# Computed bulk modulus and linear thermal expansion coefficient at 300 K for crystals that contain scandium

Below are calculated values for 8 crystals that contain scandium. The table gives the bulk modulus and linear thermal expansion coefficient at 300 K, computed with PBEsol in Quantum ESPRESSO.

| crystal | structure | bulk modulus (GPa) | linear thermal expansion at 300 K (×10⁻⁶/K) |
|---|---|---|---|
| ScIn3 | Cu3Au type | 65.9 | 18.81 |
| Sc4SeS3 | Pm-3m | 105.5 | 13.31 |
| Sc3InO | Pm-3m | 108.5 | 10.81 |
| Sc3AlO | Pm-3m | 110.7 | 10.04 |
| Sc3GaO | Pm-3m | 114.9 | 10.45 |
| ScZr3Ru4 | Im-3m | 190.8 | 6.74 |
| ScRh3 | Cu3Au type | 213.6 | 9.24 |
| ScTiN2 | P4/mmm | 254.3 | 7.40 |

In general, a larger linear thermal expansion coefficient at 300 K goes with a lower bulk modulus. Compare Sc3GaO with Sc3AlO. The linear thermal expansion coefficient at 300 K is 10.45 ×10⁻⁶/K for Sc3GaO and 10.04 ×10⁻⁶/K for Sc3AlO. The bulk modulus is 114.9 GPa for Sc3GaO and 110.7 GPa for Sc3AlO, so it is higher for the crystal with the larger linear thermal expansion coefficient at 300 K.